Each row is one of 8 crystals that contain sulfur, with its calculated elastic constant C12, longitudinal speed of sound, Young's modulus and mean nearest-neighbour distance. The method was Stillinger-Weber, and the program was LAMMPS.

| crystal | structure | C12 (GPa) | longitudinal speed of sound (km/s) | Young's modulus (GPa) | mean nearest-neighbour distance (Å) |
|---|---|---|---|---|---|
| Hg3TeS2 | I-4m2 | 40.66 | 3.2 | 48 | 2.586 |
| Hg3SeS2 | I-4m2 | 40.96 | 3.4 | 59 | 2.556 |
| HgS | zinc blende | 56.49 | 3.6 | 65 | 2.537 |
| Cd8Te3Se4S | P3m1 | 32.60 | 3.8 | 67 | 2.624 |
| Zn5SeS4 | R3m | 63.86 | 5.2 | 73 | 2.352 |
| Zn3CdTe2SeS | P3m1 | 61.28 | 4.6 | 81 | 2.524 |
| Cd4HgS5 | I-4m2 | 29.46 | 4.6 | 94 | 2.528 |
| Zn3Cd5SeS7 | P3m1 | 46.81 | 5.1 | 98 | 2.440 |

Sort the rows by elastic constant C12, and the mean nearest-neighbour distance mostly falls. Hg3TeS2 and Cd4HgS5 go against this. Hg3TeS2 has the higher elastic constant C12 (40.66 GPa against 29.46 GPa) but the larger mean nearest-neighbour distance (2.586 Å against 2.528 Å). At the top for elastic constant C12 stands Zn5SeS4, with 63.86 GPa. At the bottom stands Cd4HgS5, with 29.46 GPa. A calculation like this says nothing about synthesis. Some of these crystals exist only on paper.